Table of maximum zone-centre phonon frequency without LO shift and shear modulus for crystals that contain antimony

Listed here are maximum zone-centre phonon frequency without LO shift and shear modulus for 11 crystals that contain antimony. They were obtained from calculations with VASP 6.6.1 at the PBEsol level.

| crystal | structure | max. phonon at Γ, no LO shift (cm⁻¹) | shear modulus (GPa) |
|---|---|---|---|
| TlSbTe2 | R-3m | 134 | 22 |
| NaSbTeSe | R3m | 178 | 20 |
| PtSb | NiAs type | 188 | 36 |
| ZrIrSb | half-Heusler | 204 | 75 |
| BiSbTe2S | Pm | 228 | 18 |
| In3SbAsP | Pm | 304 | 25 |
| AlGa2InSb4 | Pm | 308 | 27 |
| GaAlSb2 | I-42d | 313 | 30 |
| In5SbP4 | R3m | 319 | 17 |
| AlGa4Sb5 | I-4m2 | 330 | 31 |
| Li4CuAuSb2 | R3m | 385 | 29 |

The highest shear modulus in the table belongs to ZrIrSb (75 GPa), the lowest to In5SbP4 (17 GPa). No clear relation between the shear modulus and the maximum zone-centre phonon frequency without LO shift is apparent in this table. Whether each of these crystals can be synthesised is not shown by calculations of this kind, and some are known only on paper.